For 6 crystals that contain oxygen, I computed the minimum direct gaps with CP2K at the PBEsol level, and the results are collected in the following table. The crystal structures were relaxed beforehand with a different method, PBE. The mean atomic mass in the table is not a result of the calculations but follows from the chemical formula.

```
crystal          mean atomic mass (u)  minimum direct gap (eV)
SrZrAl2O6 (R32)                  32.9                    3.535
ZnSnO3 (C2/m)                    46.4                    0.554
LuTaO4 (C2/c)                    70.0                    4.048
MgWO4 (P2/c)                     45.4                    3.395
PbAs2O6 (P-31m)                  50.3                    2.273
LuNbO4 (P2_1)                    55.3                    2.833
```

I find no clear connection between the mean atomic mass and the minimum direct gap of these crystals. The minimum direct gap is largest for LuTaO4 and smallest for ZnSnO3, with values of 4.048 eV and 0.554 eV.